For 12 crystals with the fcc structure we computed the lattice parameter a and density with LDA in VASP, and the results are collected in the table.

```json
[
  {"crystal": "Be", "a (Å)": 3.111, "density (g/cm³)": 2.0},
  {"crystal": "F", "a (Å)": 3.224, "density (g/cm³)": 3.8},
  {"crystal": "Ti", "a (Å)": 4.001, "density (g/cm³)": 5.0},
  {"crystal": "Y", "a (Å)": 4.901, "density (g/cm³)": 5.0},
  {"crystal": "As", "a (Å)": 4.175, "density (g/cm³)": 6.8},
  {"crystal": "In", "a (Å)": 4.619, "density (g/cm³)": 7.7},
  {"crystal": "Nb", "a (Å)": 4.144, "density (g/cm³)": 8.7},
  {"crystal": "Fe", "a (Å)": 3.374, "density (g/cm³)": 9.7},
  {"crystal": "Ag", "a (Å)": 3.999, "density (g/cm³)": 11.2},
  {"crystal": "Tc", "a (Å)": 3.813, "density (g/cm³)": 11.6},
  {"crystal": "Ru", "a (Å)": 3.751, "density (g/cm³)": 12.7},
  {"crystal": "Os", "a (Å)": 3.806, "density (g/cm³)": 22.9}
]
```

Sorted from the highest density to the lowest density, the list starts with Os at 22.9 g/cm³ and ends with Be at 2.0 g/cm³. Taken side by side, the lattice parameter a and the density of these crystals scatter without a clear pattern.